The table lists transverse speed of sound and bulk modulus for 6 elemental crystals, calculated with rVV10 in VASP 6.6.1.

| crystal | structure | transverse speed of sound (km/s) | bulk modulus (GPa) |
|---|---|---|---|
| Re | fcc | 2.98 | 350.16 |
| Pt | fcc | 1.56 | 225.93 |
| C | diamond | 12.16 | 426.54 |
| Ag | fcc | 1.64 | 93.06 |
| Tc | fcc | 3.47 | 285.37 |
| Pd | fcc | 1.89 | 161.69 |

The bulk modulus and the transverse speed of sound tend to rise together: a higher bulk modulus usually comes with a higher transverse speed of sound. The tendency does not hold for Re and Tc. The bulk modulus of Re is higher, at 350.16 GPa against 285.37 GPa, but its transverse speed of sound is lower: 2.98 km/s against 3.47 km/s.